Films that contain nickel: surface energy and work function

For 9 films that contain nickel, the surface energy and work function were calculated with LDA using SIESTA, and the results are collected in the table below.

| crystal | crystal structure | film | surface energy (J/m²) | work function (eV) |
|---|---|---|---|---|
| VNi2(010) | Immm | 8.8 Å | 3.7 | 4.496 |
| NbNi3(100) | Pmmn | 6.3 Å | 2.9 | 4.631 |
| ZrNiSi2(010) | Pmn2_1 | 17.2 Å | 2.5 | 3.142 |
| NiSi(001) | Pnma | 11.3 Å | 2.5 | 4.492 |
| Ni3Sn(0001) | P6_3/mmc | 6.3 Å | 2.1 | 4.818 |
| NiPdSi2(100) | Pmn2_1 | 11.9 Å | 2.0 | 4.777 |
| NiGe(010) | Pnma | 5.1 Å | 2.0 | 4.572 |
| Sc2Ni2Sn(100) | P4/mbm | 3.5 Å | 1.9 | 2.924 |
| In3Ni2(10-10) | P-3m1 | 11.3 Å | 1.7 | 4.482 |

Within this set, knowing the work function of a crystal says little about its surface energy. The surface energies of VNi2(010) and In3Ni2(10-10), at 3.7 J/m² and 1.7 J/m², are well apart, even though their work functions are nearly equal at 4.496 eV and 4.482 eV. The surface energy ranges from 1.7 J/m² for In3Ni2(10-10) up to 3.7 J/m² for VNi2(010).